For this report I calculated the shear modulus and density of 8 crystals that contain hafnium, using SevenNet-l3i5 in SevenNet, and the results are gathered in the table below.

| crystal | shear modulus (GPa) | density (g/cm³) |
|---|---|---|
| ZrHfTi2Si8 (Pm) | 72.35 | 5.3 |
| BaHf2PbO6 (Pmm2) | 76.26 | 9.0 |
| HfSi4PbN8 (P1) | 83.40 | 6.3 |
| Zr3HfO8 (Immm) | 87.27 | 6.1 |
| HfSi2SnO8 (P-1) | 119.08 | 6.6 |
| ZrHf4CN4 (R3m) | 129.90 | 12.1 |
| HfNbC2 (P-6m2) | 138.63 | 10.3 |
| HfTiTa4Nb2C8 (P-1) | 167.15 | 11.3 |

On the whole, crystals with a higher shear modulus also have a higher density, although the pattern is not perfect. Zr3HfO8 and BaHf2PbO6 are a case where the tendency fails, since Zr3HfO8 has the higher shear modulus (87.27 GPa compared with 76.26 GPa) but a density that is lower (6.1 g/cm³ compared with 9.0 g/cm³). The shear modulus is highest for HfTiTa4Nb2C8, at 167.15 GPa, and lowest for ZrHfTi2Si8, at 72.35 GPa. Whether each of these crystals can be made is not something this type of calculation can show, and some of them exist only on paper.